**Computed formation energy and density of crystals that contain silicon**

This table covers 17 crystals that contain silicon. The formation energy and density shown for each were calculated with PBE, with VASP as the code.

| crystal | structure | formation energy (eV/atom) | density (g/cm³) |
|---|---|---|---|
| Si3Ge3C2 | R3m | 0.45 | 4.2 |
| SrGaSi | Pmma | -0.43 | 4.2 |
| CoNiRu6Si4 | Pm | -0.38 | 9.1 |
| Ni2Pd2PtSi3 | Pm | -0.41 | 9.1 |
| WSi2GeO8 | P3m1 | -1.98 | 2.9 |
| Ti2Co2SiGe | Pmn2_1 | -0.71 | 6.5 |
| Li2SiO3 | Cmc2_1 | -2.56 | 2.5 |
| YTaSi2O8 | I-4 | -2.90 | 6.2 |
| Zr3HfSi8 | Amm2 | -0.64 | 5.6 |
| Ni3IrSi8 | R-3m | -0.39 | 5.9 |
| Ni3PtSi4 | Pmc2_1 | -0.54 | 7.7 |
| Ti2NbSi6 | C222 | -0.56 | 4.6 |
| VNiSi2Ge2 | F222 | 0.01 | 6.2 |
| SrZrZn4Si4 | P4mm | -0.12 | 5.1 |
| HfTaSi | Pnma | -0.69 | 12.1 |
| Ti2V2Si3Sn | Pm | -0.35 | 5.4 |
| NiPtRu6Si4 | Pm | -0.42 | 10.2 |

The highest density in the table belongs to HfTaSi (12.1 g/cm³), and the lowest to Li2SiO3 (2.5 g/cm³). The formation energy and the density appear unrelated in this table, at least in any clear way.